Calculations with PBE in GPAW yield the formation energy and mean nearest-neighbour distance of 19 crystals that contain gold, which the table collects.

```
crystal                formation energy (eV/atom)  mean nearest-neighbour distance (Å)
AuGeN (P6_3mc)                             0.3572                               2.2325
Au5Pt3 (P4mm)                              0.0344                               2.8515
Cu3Au3Sn2 (R-3m)                           0.0232                               2.7718
Tl2Au (I4/mcm)                            -0.0351                               3.0650
Ga2AgAu (Heusler)                         -0.0472                               2.8653
AgAu3 (Cu3Au type)                        -0.0505                               2.9434
Cu3AuSn4 (P2/m)                           -0.0678                               2.6657
AuSb2 (Pa-3)                              -0.0798                               2.8138
Au7Pd3Sn2Bi3 (P3m1)                       -0.0907                               2.8362
Au3PdSn (P3m1)                            -0.1237                               2.7677
Cu3AuSO (R3m)                             -0.1881                               1.9601
K3NaAu8 (P3m1)                            -0.3170                               3.0389
InAuPdSn (P3m1)                           -0.3522                               2.7850
NaAu2 (P6_3/mmc)                          -0.3545                               2.9592
Al5Ga3Au4 (P-42m)                         -0.3573                               2.6305
LuInCuAu (F-43m)                          -0.4820                               2.9308
CsAu3S2 (P-3m1)                           -0.5088                               2.6199
La2AgAu4Pb (R-3m)                         -0.6287                               3.0711
ScAuSn (half-Heusler)                     -0.7830                               2.8175
```

In this table, the formation energy and the mean nearest-neighbour distance are not related in any clear way.

Some of these crystals exist only on paper, and calculations of this kind do not reveal which of them can be made.